Elastic constant C12 and shear modulus of crystals of space group P6_3mc

The table lists elastic constant C12 and shear modulus for 11 crystals of space group P6_3mc. We compute every value with SevenNet-l3i5, running SevenNet.

```
crystal,C12 (GPa),shear modulus (GPa)
TiSiO4,92.5,24.25
CdO,93.1,20.00
Mg2Ge3O8,123.1,69.00
TaGaC2,234.7,59.15
MgCd4O5,82.5,22.04
Mg3Te2Se,29.2,13.56
ZrSiC2,107.3,44.71
Hg2SeS,39.5,12.71
ScCdGe,81.3,19.03
CaCdGeP2,30.5,13.87
MgO,96.9,46.93
```

Shear modulus and elastic constant C12 tend to move together here: a higher shear modulus usually comes with a higher elastic constant C12. Not every pair follows it. TiSiO4 has a shear modulus of 24.25 GPa and CdO one of 20.00 GPa, but the elastic constant C12 of TiSiO4 is 92.5 GPa, which is lower than the 93.1 GPa of CdO. The shear modulus runs from 12.71 GPa for Hg2SeS up to 69.00 GPa for Mg2Ge3O8.